### Density of states near the Fermi level and work function for a set of films with (001) faces that contain silicon

The table below lists the density of states near the Fermi level and work function of 10 films with (001) faces that contain silicon, calculated with r2SCAN in VASP. These values were computed on structures that had already been relaxed with PBEsol.

```
crystal       crystal structure                     film  DOS within 0.2 eV of the Fermi level (states/eV per atom)  work function (eV)
SiP2(001)                  Pa-3                   11.4 Å                                                        0.1                 5.0
NiPdSi2(001)               P2_1                    9.3 Å                                                        0.3                 4.5
PdSi(001)                  Pnma                    9.1 Å                                                        0.5                 4.8
HfSi(001)                  Pnma                   10.4 Å                                                        0.6                 4.1
TiNiSi2(001)                  –  10 Å, Ti at the surface                                                        0.6                 3.6
WSiGe(001)                 Cmcm                    4.6 Å                                                        0.8                 4.7
NbWSi4(001)            I4_1/amd                    4.0 Å                                                        1.0                 4.5
TiCoSi(001)                Pnma                   10.2 Å                                                        1.0                 3.7
HfTiSi(001)                Cmcm                   10.7 Å                                                        1.1                 3.9
CaSi(001)                  Cmcm                    3.9 Å                                                        1.1                 2.8
```

Of all the crystals here, SiP2(001) has the largest work function (5.0 eV), while CaSi(001) has the smallest (2.8 eV). The work function and the density of states near the Fermi level mostly move in opposite directions here: when the work function is larger, the density of states near the Fermi level tends to be lower.

Compare NbWSi4(001) and TiNiSi2(001): the work function is larger for NbWSi4(001) (4.5 eV, against 3.6 eV), but the density of states near the Fermi level is higher (1.0 states/eV per atom, against 0.6 states/eV per atom). If you separate the 3 crystals that contain titanium from the others, the mean work function comes to 3.7 eV for them and 4.3 eV for the rest.